## Point defects in crystals that contain silicon: change in volume per atom and density of states near the Fermi level

For 11 point defects in crystals that contain silicon, the change in volume per atom and density of states near the Fermi level were calculated with r2SCAN. The calculations were done in the unnamed code. The table shows the results.

```json
[
  {"crystal": "Ta2Si", "crystal structure": "Ibam", "defect": "Ga-doped, −1% biaxial strain in the (100) plane, cell of 24 atoms", "change in volume (%)": 0.5, "DOS within 0.4 eV of the Fermi level (states/eV per atom)": 0.5},
  {"crystal": "TiSi2", "crystal structure": "Fddd", "defect": "6.25% Mg", "change in volume (%)": 0.9, "DOS within 0.4 eV of the Fermi level (states/eV per atom)": 0.3},
  {"crystal": "NiSi2", "crystal structure": "fluorite", "defect": "Bi-doped, cell of 48 atoms", "change in volume (%)": 5.7, "DOS within 0.4 eV of the Fermi level (states/eV per atom)": 0.3},
  {"crystal": "MoSiC2", "crystal structure": "P3m1", "defect": "25% Nb", "change in volume (%)": 1.4, "DOS within 0.4 eV of the Fermi level (states/eV per atom)": 0.3},
  {"crystal": "NiPdSi", "crystal structure": "P-62m", "defect": "Ga-doped, cell of 27 atoms", "change in volume (%)": 0.7, "DOS within 0.4 eV of the Fermi level (states/eV per atom)": 0.3},
  {"crystal": "BaSi2", "crystal structure": "CdI2 type", "defect": "11.1% Na", "change in volume (%)": -0.6, "DOS within 0.4 eV of the Fermi level (states/eV per atom)": 0.3},
  {"crystal": "NiPtSi2", "crystal structure": "Pm", "defect": "8.33% Ge", "change in volume (%)": 1.0, "DOS within 0.4 eV of the Fermi level (states/eV per atom)": 0.3},
  {"crystal": "PtSi", "crystal structure": "Pnma", "defect": "12.5% Cu", "change in volume (%)": -1.4, "DOS within 0.4 eV of the Fermi level (states/eV per atom)": 0.2},
  {"crystal": "Ta2W3Si8Ge2", "crystal structure": "Fmm2", "defect": "25% Ga", "change in volume (%)": 0.1, "DOS within 0.4 eV of the Fermi level (states/eV per atom)": 0.2},
  {"crystal": "WSiGe", "crystal structure": "Amm2", "defect": "In-doped, cell of 24 atoms", "change in volume (%)": 1.9, "DOS within 0.4 eV of the Fermi level (states/eV per atom)": 0.2},
  {"crystal": "Si2GeSn2", "crystal structure": "Imm2", "defect": "25% As", "change in volume (%)": 2.2, "DOS within 0.4 eV of the Fermi level (states/eV per atom)": 0.2}
]
```

In this table, the change in volume per atom and the density of states near the Fermi level are not clearly related. The change in volume per atom ranges from -1.4 % for PtSi with 12.5% Cu to 5.7 % for Bi-doped NiSi2.